## A table of band gap and effective hole mass for crystals that contain chlorine

We calculated the band gap and effective hole mass for 8 crystals that contain chlorine, using r2SCAN+D3(BJ) in VASP, and collected the results in the table that follows. The geometries used here come from an earlier relaxation with PBEsol. The mean atomic mass isn't a result of the calculations. It follows directly from the formula.

\begin{tabular}{lrrr}
\hline
crystal & band gap (eV) & mean atomic mass (u) & hole mass (mₑ) \\
\hline
Cs2NaGaCl6 (R-3m) & 3.90 & 57.12 & 2.071 \\
Cs4NaLiGa2Cl12 (R3m) & 3.82 & 56.32 & 1.820 \\
Cs2LiGaCl6 (R-3m) & 3.73 & 55.52 & 1.605 \\
Li2AgCl3 (Immm) & 3.24 & 38.02 & 1.332 \\
Mg4PNCl2 (I-4m2) & 2.25 & 26.64 & 0.896 \\
Bi2SeCl2O (P-4m2) & 1.17 & 97.31 & 0.659 \\
Cs2CdSnCl6 (P4/mmm) & 0.41 & 70.96 & 0.166 \\
Cs2SnPbCl6 (P4/mmm) & 1.38 & 80.44 & 0.133 \\
\hline
\end{tabular}

- Cs2NaGaCl6 comes out with the largest effective hole mass in the table, 2.071 mₑ, while Cs2SnPbCl6 has the smallest, 0.133 mₑ.
- Looking across the table, a larger effective hole mass tends to come with a larger band gap.
- The tendency does not hold for every pair. Bi2SeCl2O has the larger effective hole mass (0.659 mₑ against 0.133 mₑ for Cs2SnPbCl6), yet its band gap of 1.17 eV is smaller than that of Cs2SnPbCl6, at 1.38 eV.
- Of the crystals here, 3 contain gallium. Their mean effective hole mass is 1.832 mₑ, against 0.637 mₑ for the others.